The table lists the minimum direct gaps of 7 crystals that contain boron, calculated with HSE06 in VASP 6.6.1. The crystal structures were relaxed beforehand with a different method, PBEsol. The mean atomic mass is given for reference. It comes from the formula, not from the calculations.

| crystal | minimum direct gap (eV) | mean atomic mass (u) |
|---|---|---|
| BP (wurtzite) | 3.6 | 21 |
| AlB3P2N2 (P3m1) | 1.7 | 19 |
| GaBPN (P3m1) | 1.5 | 31 |
| GaBP2 (P-4m2) | 1.4 | 36 |
| GaBAs2 (P-4m2) | 1.3 | 58 |
| AlBAs2 (P3m1) | 1.1 | 47 |
| GaBSb2 (P-4m2) | 0.6 | 81 |

BP has the largest minimum direct gap in the table, 3.6 eV, and GaBSb2 the smallest, 0.6 eV. Sorting by minimum direct gap shows a tendency: a larger minimum direct gap is usually paired with a lower mean atomic mass.

Compare BP and AlB3P2N2. The minimum direct gap is 3.6 eV for BP and 1.7 eV for AlB3P2N2, and the mean atomic mass is 21 u for BP and 19 u for AlB3P2N2. The crystal with the larger minimum direct gap thus has the higher mean atomic mass, against the tendency. Averaged over the 4 crystals that contain phosphorus, the minimum direct gap is 2.0 eV. Over the remaining crystals it is 1.0 eV. The series GaBP2 1.4 eV, GaBAs2 1.3 eV, GaBSb2 0.6 eV replaces one element by the next one down its group. The minimum direct gap decreases at every step.